### Overview of minimum direct gap, density and mean nearest-neighbour distance in crystals of space group P4/mmm

This table collects calculated minimum direct gap, density and mean nearest-neighbour distance for 11 crystals of space group P4/mmm. The calculations used optB88-vdW and were carried out in VASP.

| crystal | minimum direct gap (eV) | density (g/cm³) | mean nearest-neighbour distance (Å) |
|---|---|---|---|
| Cs2BrCl | 4.716 | 4.282 | 3.63 |
| Rb2BrCl | 4.403 | 3.702 | 3.47 |
| K2BrCl | 4.400 | 2.807 | 3.34 |
| CdPbCl4 | 2.328 | 4.936 | 2.89 |
| CdPbF4 | 3.602 | 7.211 | 2.42 |
| HfPbSO2 | 1.589 | 8.540 | 2.33 |
| Ba2ZrTiO6 | 1.960 | 6.013 | 2.19 |
| Ba2HfTiO6 | 1.935 | 7.139 | 2.19 |
| MgZn3O4 | 2.425 | 5.945 | 2.14 |
| GaPb2SbO6 | 0.616 | 9.049 | 2.13 |
| Sr2GaSbO6 | 1.000 | 6.049 | 2.11 |

Of the crystals in the table, Cs2BrCl has the largest mean nearest-neighbour distance, at 3.63 Å, and Sr2GaSbO6 has the smallest mean nearest-neighbour distance, at 2.11 Å. Crystals with a larger mean nearest-neighbour distance tend to have a larger minimum direct gap as well, though not without exception. HfPbSO2 is an exception to this: its mean nearest-neighbour distance is larger than that of MgZn3O4 (2.33 Å against 2.14 Å), yet its minimum direct gap is smaller (1.589 eV against 2.425 eV). A close match in mean nearest-neighbour distance (2.14 Å for MgZn3O4, 2.13 Å for GaPb2SbO6) does not carry over to minimum direct gap, which is 2.425 eV for MgZn3O4 and 0.616 eV for GaPb2SbO6.